For 8 crystals of two elements, the product of resistivity and mean free path and volume per atom were calculated with PBEsol using VASP 6.6.1. The results are collected in the following table.

```json
[
  {"crystal": "Au4Pt", "structure": "Im-3m", "resistivity × mean free path (×10⁻¹⁶ Ω m²)": 13.0, "volume per atom (Å³)": 21.1},
  {"crystal": "MgZn2", "structure": "Cmcm", "resistivity × mean free path (×10⁻¹⁶ Ω m²)": 10.2, "volume per atom (Å³)": 16.3},
  {"crystal": "AgPt", "structure": "Pmmm", "resistivity × mean free path (×10⁻¹⁶ Ω m²)": 9.3, "volume per atom (Å³)": 15.7},
  {"crystal": "MnPt", "structure": "CsCl type", "resistivity × mean free path (×10⁻¹⁶ Ω m²)": 7.6, "volume per atom (Å³)": 14.6},
  {"crystal": "PtRh", "structure": "P4/nmm", "resistivity × mean free path (×10⁻¹⁶ Ω m²)": 4.3, "volume per atom (Å³)": 14.3},
  {"crystal": "PdRu", "structure": "C2/m", "resistivity × mean free path (×10⁻¹⁶ Ω m²)": 6.1, "volume per atom (Å³)": 13.9},
  {"crystal": "Cu2Ag", "structure": "P4/nmm", "resistivity × mean free path (×10⁻¹⁶ Ω m²)": 8.4, "volume per atom (Å³)": 13.7},
  {"crystal": "CoCu2", "structure": "fluorite", "resistivity × mean free path (×10⁻¹⁶ Ω m²)": 6.7, "volume per atom (Å³)": 13.3}
]
```

The largest volume per atom in the table belongs to Au4Pt, at 21.1 Å³. The smallest belongs to CoCu2, at 13.3 Å³. On the whole, the volume per atom is larger where the product of resistivity and mean free path is larger, though the tendency is not strict. Comparing Cu2Ag with PtRh gives a counterexample. The product of resistivity and mean free path is larger for Cu2Ag (8.4 ×10⁻¹⁶ Ω m² against 4.3 ×10⁻¹⁶ Ω m²), while the volume per atom is smaller (13.7 Å³ against 14.3 Å³).